### Calculated maximum atomic spin moment and density for crystals that contain niobium

VASP 6.6.1 calculations at the PBE level provide the maximum atomic spin moment and density listed here for 11 crystals that contain niobium.

| crystal | max. spin moment of an atom (μB) | density (g/cm³) |
|---|---|---|
| TaNbCo4 (P-6m2) | 0.77 | 11.13 |
| Nb3Mn3Al2 (R3m) | 2.08 | 6.98 |
| NbCr2C3 (P-3m1) | 1.59 | 6.74 |
| TaNb2VO8 (P2/m) | 0.16 | 6.51 |
| NbVO4 (P-4m2) | 1.73 | 5.61 |
| Ti2TaNbO8 (C222) | 0.53 | 5.46 |
| HfTi2NbO8 (C222) | 0.28 | 5.36 |
| TiNb2VO8 (C2/m) | 1.79 | 5.06 |
| TiNbO4 (Cmmm) | 0.25 | 4.99 |
| NbV2FeO8 (C2/m) | 3.34 | 4.94 |
| Ti2NbVO8 (C2/m) | 1.55 | 4.66 |

Of all entries, NbV2FeO8 has the largest maximum atomic spin moment, at 3.34 μB, and TaNb2VO8 the smallest, at 0.16 μB. In these data, maximum atomic spin moment and density do not appear to be related in any clear way. Of the crystals in the table, 3 contain tantalum. Their mean maximum atomic spin moment is 0.49 μB, while the remaining ones average 1.58 μB. As is usual for PBE, the volumes here are likely slightly larger than measured and the densities slightly lower.